Crystals of space group P4/mbm that contain platinum: formation energy and lattice parameter a

Below are formation energy and lattice parameter a of 9 crystals of space group P4/mbm that contain platinum. None of the values is measured. They were computed in VASP with PBE+U. Mean atomic mass comes from the chemical formula, not from the calculations.

| crystal | formation energy (eV/atom) | a (Å) | mean atomic mass (u) |
|---|---|---|---|
| GdCd2Pt9 | -0.36 | 9.04 | 178 |
| EuEr2Pt2 | -0.95 | 8.04 | 175 |
| GdMg2Pt9 | -0.54 | 9.02 | 163 |
| Gd2CdPt2 | -0.97 | 7.84 | 163 |
| Eu2Pt2Sn | -0.78 | 7.48 | 163 |
| Gd2Ga10Pt3 | -0.53 | 8.98 | 106 |
| Eu2Ga10PtOs2 | -0.39 | 8.96 | 105 |
| BaGd2PtO5 | -3.02 | 6.68 | 81 |
| Eu2Ni4PtB3 | -0.20 | 8.59 | 77 |

- The trend is positive. A larger lattice parameter a usually comes with a higher formation energy.
- GdMg2Pt9 and Eu2Ni4PtB3 form an exception. GdMg2Pt9 has a larger lattice parameter a (9.02 Å against 8.59 Å). Its formation energy is lower all the same (-0.54 eV/atom against -0.20 eV/atom).
- At the top of the lattice parameter a range is GdCd2Pt9, with 9.04 Å. At the bottom is BaGd2PtO5, with 6.68 Å.